The table gives the volume per atom, band gap and maximum atomic spin moment of 7 crystals that contain chlorine, all of which I computed at the r2SCAN level using GPAW.

```
crystal       structure  volume per atom (Å³)  band gap (eV)  max. spin moment of an atom (μB)
Li6MnCl8          Fm-3m                 18.25            3.5                              4.42
KLiMnCl6           P312                 26.05            1.7                              3.00
KNaMnCl6           P312                 27.95            1.7                              3.00
CoH4Cl2O2          C2/m                 11.90            1.6                              2.59
Cs2NaVCl6         Fm-3m                 27.57            0.0                              1.87
Cs2TiPCl          P-6m2                 37.20            0.0                              1.15
CuClF      half-Heusler                 14.30            0.0                              0.59
```

I find no clear relation between the volume per atom and the band gap in this set. Cs2TiPCl shows the largest volume per atom in the table, 37.20 Å³, while CoH4Cl2O2 shows the smallest, 11.90 Å³. For KNaMnCl6 and Cs2NaVCl6, the band gaps (1.7 eV and 0.0 eV) differ clearly, although the volumes per atom (27.95 Å³ and 27.57 Å³) are nearly the same.